Listed below are the Young's modulus, heat capacity at 300 K and product of resistivity and mean free path of 10 crystals of the Cu3Au type that contain iridium, as calculated with PBEsol in VASP.

```
crystal	Young's modulus (GPa)	isobaric heat capacity at 300 K (J/(K·mol of atoms))	resistivity × mean free path (×10⁻¹⁶ Ω m²)
Pd3Ir	258.11	25.2	4.43
Pt3Ir	293.46	25.6	4.03
AgIr3	312.01	25.7	4.96
PdIr3	413.55	25.4	3.67
HfIr3	433.62	24.8	7.75
Rh3Ir	481.25	24.7	3.58
PtIr3	486.57	25.2	3.65
TaIr3	560.25	24.4	13.14
RhIr3	560.85	24.8	3.82
VIr3	584.24	24.3	10.39
```

An inverse relation between heat capacity at 300 K and Young's modulus is seen: the crystals with a higher heat capacity at 300 K mostly show a lower Young's modulus. An exception to this tendency is provided by AgIr3 and Pd3Ir: AgIr3 has the higher heat capacity at 300 K of the two (25.7 J/(K·mol of atoms) against 25.2 J/(K·mol of atoms)), yet its Young's modulus (312.01 GPa) is higher than that of Pd3Ir (258.11 GPa). Values of the Young's modulus range from 258.11 GPa for Pd3Ir to 584.24 GPa for VIr3.